Films that contain ruthenium, with calculated work function and density of states near the Fermi level

Below are 16 films that contain ruthenium. For each, the table gives work function and density of states near the Fermi level as calculated with r2SCAN+SOC in the unnamed plane-wave code. Before these calculations, all structures had been relaxed with r2SCAN.

| crystal | crystal structure | film | work function (eV) | DOS within 0.2 eV of the Fermi level (states/eV per atom) |
|---|---|---|---|---|
| Al3Ru4Mo(100) | I4/mmm | 10.6 Å | 4.9 | 0.61 |
| IrRuSi2(110) | P4/mmm | 19.0 Å | 4.8 | 0.40 |
| Al3CuRu2(110) | P4/mmm | 8.6 Å | 4.8 | 0.45 |
| Rh2Ru5(100) | C2/m | 8.8 Å | 4.8 | 1.21 |
| PtRu3(100) | Imm2 | 8.1 Å | 4.8 | 1.36 |
| TiAl5Ru6(010) | Cmmm | 6.3 Å | 4.7 | 0.83 |
| Ta5RuW4(110) | P4/mmm | 4.5 Å | 4.6 | 1.22 |
| Ti5Ru4W(110) | P4/mmm | 8.6 Å | 4.6 | 0.82 |
| V2Ru3Ge2(11-20) | R3m | 8.3 Å | 4.5 | 0.55 |
| RuMo(11-20) | WC type | 6.8 Å | 4.1 | 1.12 |
| Ru2Mo(110) | C2/m | 10.5 Å | 4.1 | 0.94 |
| Al4CuRu(100) | I422 | 5.9 Å | 4.1 | 0.60 |
| Sc3AuRu2(110) | P4/mmm | 9.2 Å | 4.0 | 0.65 |
| Nb8Ru(101) | I4/mmm | 9.2 Å | 3.7 | 0.97 |
| Ti4AlRu5(101) | P4/mmm | 11.9 Å | 3.6 | 0.35 |
| ThRu2B2(001) | Fddd | 7.5 Å | 3.1 | 0.56 |

Sorting by work function does not put the density of states near the Fermi level in any clear order.